Films with (11-20) faces: ionisation energy, band gap and electron affinity

The following table contains the ionisation energy, band gap and electron affinity of 11 films with (11-20) faces. None of the values are measured. They were obtained from calculations with PBE in GPAW 26.7.0. The atomic positions and cell shapes were optimized in advance with another method, r2SCAN.

| crystal | crystal structure | film | ionisation energy (eV) | band gap (eV) | electron affinity (eV) |
|---|---|---|---|---|---|
| In2SbP(11-20) | P3m1 | 8.9 Å | 4.827 | 1.112 | 3.71 |
| Mg2PCl(11-20) | P-6m2 | 11.2 Å | 4.900 | 1.557 | 3.34 |
| Cd2PI(11-20) | P3m1 | 6.5 Å | 5.264 | 1.454 | 3.81 |
| GeSnSeS(11-20) | R3m | 6.0 Å | 4.824 | 0.916 | 3.91 |
| MgTe(11-20) | wurtzite | 6.9 Å | 5.821 | 2.673 | 3.15 |
| CsSbF6(11-20) | R-3 | 7.6 Å | 9.464 | 5.637 | 3.83 |
| PbS(11-20) | P6_3mc | 4.1 Å | 4.839 | 1.767 | 3.07 |
| Si3Ge(11-20) | R3m | 15.5 Å, H-capped | 4.514 | 0.827 | 3.69 |
| SiGe3(11-20) | R3m | 6.0 Å, H-capped | 4.523 | 1.555 | 2.97 |
| InP(11-20) | wurtzite | 6.3 Å | 5.430 | 1.356 | 4.07 |
| PbSbAsO6(11-20) | P312 | 7.8 Å | 6.838 | 2.556 | 4.28 |

A higher ionisation energy usually goes together with a larger band gap in this table. The comparison of InP(11-20) with PbS(11-20) runs against this pattern. Although InP(11-20) has a higher ionisation energy (5.430 eV versus 4.839 eV), its band gap of 1.356 eV is smaller than that of PbS(11-20) (1.767 eV). The ionisation energy ranges from 4.514 eV for Si3Ge(11-20) to 9.464 eV for CsSbF6(11-20).